## Band gaps of crystals of space group Fm-3m that contain oxygen

For 17 crystals of space group Fm-3m that contain oxygen, the band gaps given here were computed at the LAK level using VASP. The crystal structures used here had previously been relaxed with PBE. The mean atomic mass given in the table is derived from the composition alone.

| crystal | mean atomic mass (u) | band gap (eV) |
|---|---|---|
| BaCaHf2O6 | 63 | 4.365 |
| MgPb2TeO6 | 66 | 3.180 |
| Sr2HfTiO6 | 50 | 3.120 |
| CaPb2TeO6 | 68 | 3.105 |
| ZrTiPb2O6 | 65 | 2.993 |
| SrPb2TeO6 | 73 | 2.688 |
| BaTi2PbO6 | 54 | 2.330 |
| Ba2NaReO6 | 58 | 2.300 |
| Ba2LiReO6 | 56 | 2.249 |
| MgMoPb2O6 | 63 | 2.143 |
| Ba2CaIrO6 | 60 | 0.748 |
| Ba2MgIrO6 | 59 | 0.624 |
| Y2AlBiO6 | 51 | 0.572 |
| InPb2BiO6 | 83 | 0.278 |
| Y2AlRuO6 | 40 | 0.000 |
| CoPb2TeO6 | 70 | 0.000 |
| Ba2InReO6 | 67 | 0.000 |

A consistent decrease of the band gap is seen down the group: MgPb2TeO6 3.180 eV, CaPb2TeO6 3.105 eV, SrPb2TeO6 2.688 eV. No clear relation between the mean atomic mass and the band gap is apparent in this table.